**The formation energy, Fermi velocity and volume per atom of crystals that contain aluminium**

The following table lists 6 crystals that contain aluminium together with their formation energy, Fermi velocity and volume per atom, values that were obtained from r2SCAN+D3(BJ) calculations carried out in VASP 6.6.1. Unlike the other columns, the mean atomic mass is not calculated but simply follows from the formula of each crystal.

\begin{tabular}{lrrrrr}
\hline
crystal & structure & formation energy (eV/atom) & mean Fermi velocity (×10⁵ m/s) & volume per atom (Å³) & mean atomic mass (u) \\
\hline
AlAu & Cmmm & -0.27 & 13.677 & 16.4 & 112.0 \\
AlAu & CsCl type & -0.25 & 11.730 & 15.8 & 112.0 \\
AlAu & R-3m & -0.28 & 11.058 & 16.4 & 112.0 \\
La3Al & Cu3Au type & -0.22 & 3.262 & 30.2 & 110.9 \\
AlAuIN & R3m & -0.30 & 7.301 & 20.5 & 91.2 \\
AlAuO2 & P4/mmm & -1.26 & 1.892 & 12.4 & 64.0 \\
\hline
\end{tabular}

In most cases, a crystal whose Fermi velocity is higher than that of another also has the higher mean atomic mass of the two, though some pairs depart from this pattern. The comparison between AlAuIN and La3Al does not fit this picture. The Fermi velocity of AlAuIN is 7.301 ×10⁵ m/s, higher than the 3.262 ×10⁵ m/s of La3Al, but the mean atomic mass of AlAuIN is lower, at 91.2 u compared with 110.9 u. The highest Fermi velocity in the table is found for AlAu (Cmmm), namely 13.677 ×10⁵ m/s, and the lowest for AlAuO2, namely 1.892 ×10⁵ m/s.